# Table of gallium-doped crystals with substitution energy and maximum atomic spin moment

Below are substitution energy and maximum atomic spin moment for 8 gallium-doped crystals. All numbers come from our own r2SCAN calculations in the unnamed code.

```
crystal	crystal structure	defect	substitution energy (eV)	max. spin moment of an atom (μB)
In2Si2O7	Fd-3m	Ga-doped, cell of 44 atoms	4.63	0.11
Ca2SnO4	Pbam	Ga-doped, cell of 56 atoms	2.37	0.13
PbO2	Pa-3	Ga-doped, cell of 24 atoms	-0.20	0.15
CaZnC2O6	R-3	Ga-doped, cell of 40 atoms	2.90	0.16
Sr2SnO4	Cmce	Ga-doped, cell of 28 atoms	1.62	0.22
CdCu2SiS4	Pmn2_1	Ga-doped, cell of 32 atoms	0.28	0.24
Ge2SnO6	C2/c	Ga-doped, cell of 36 atoms	1.90	0.25
Y2C3N6	C2/m	Ga-doped, cell of 33 atoms	3.58	0.29
```

For the substitution energy, Ga-doped In2Si2O7 leads the table with 4.63 eV, and Ga-doped PbO2 comes last with −0.20 eV. We find no clear link between the maximum atomic spin moment and the substitution energy for these crystals. Each defect is neutral, and its energy counts atoms exchanged with the pure elements.